The table below lists the maximum atomic spin moment, Fermi velocity and density of states near the Fermi level of 10 crystals of space group P-3m1, calculated with PBEsol in FLEUR. The crystal structures had been relaxed with PBE before these calculations. Mean atomic mass in the table comes from the chemical formula, not from the calculations.

| crystal | max. spin moment of an atom (μB) | mean Fermi velocity (×10⁵ m/s) | mean atomic mass (u) | DOS within 0.2 eV of the Fermi level (states/eV per atom) |
|---|---|---|---|---|
| CrWN2 | 0.000 | 4.4 | 66.0 | 0.68 |
| MnMoP2 | 1.652 | 3.8 | 53.2 | 0.52 |
| FeCo2 | 2.493 | 3.0 | 57.9 | 1.02 |
| NbMnP2 | 1.977 | 3.0 | 52.4 | 0.58 |
| NbMnBi2 | 3.608 | 2.8 | 141.5 | 0.55 |
| VMnBi2 | 3.421 | 2.6 | 131.0 | 0.97 |
| VMnAs2 | 2.760 | 2.6 | 63.9 | 0.76 |
| TiCrTe2 | 3.336 | 2.5 | 88.8 | 0.65 |
| TiSn | 0.827 | 2.5 | 83.3 | 0.98 |
| VMnSb2 | 2.999 | 2.3 | 87.4 | 0.92 |

- Maximum atomic spin moment ranges from 0.000 μB for CrWN2 up to 3.608 μB for NbMnBi2.
- Where maximum atomic spin moment is larger, mean atomic mass is usually higher too.
- One exception: FeCo2 has the larger maximum atomic spin moment (2.493 μB against 0.827 μB for TiSn), yet its mean atomic mass (57.9 u) is lower than that of TiSn (83.3 u).
- Splitting the table, the 3 crystals that contain vanadium average 3.060 μB in maximum atomic spin moment, while the remaining ones average 1.985 μB.